### Calculated degree of spin polarisation near the Fermi level and maximum atomic spin moment of crystals that contain calcium

For 11 crystals that contain calcium, the degree of spin polarisation near the Fermi level and maximum atomic spin moment were calculated with PBE using GPAW, and the results are given in the following table. The structures used here had previously been relaxed with PBEsol. The mean atomic mass did not come from the calculations. It was obtained directly from the formula of each crystal.

```
crystal                    mean atomic mass (u)  degree of spin polarisation (%)  max. spin moment of an atom (μB)
CaCoNiSb2 (I-4m2)                         80.24                             33.1                               0.6
CaFePb2O4 (Pmmm)                          71.79                             52.8                               2.9
CaMn2Se3 (P-3m1)                          64.48                             21.4                               4.2
Ba2CaOsO6 (Fm-3m)                         60.10                             75.9                               1.1
CaHfMn4Si4 (C2/m)                         55.07                             12.6                               1.8
CaCoNiP2 (I-4m2)                          43.93                             31.8                               0.5
SrCaRu2O6 (I-42m)                         42.58                             29.5                               1.2
CaMn2S3 (P-3m1)                           41.02                             38.4                               4.2
CaRuO3 (cubic perovskite)                 37.83                              3.5                               1.3
SrCaCo2O5 (Pmmm)                          36.17                             84.8                               2.1
SrCaCr2O5 (Pmmm)                          34.63                             90.2                               2.1
```

The degree of spin polarisation near the Fermi level ranged from 3.5 % for CaRuO3 to 90.2 % for SrCaCr2O5. The values did not reveal any clear connection between the degree of spin polarisation near the Fermi level and the mean atomic mass. For the 3 crystals in the table that contain strontium, the degree of spin polarisation near the Fermi level averaged 68.2 %. The remaining crystals averaged 33.7 %.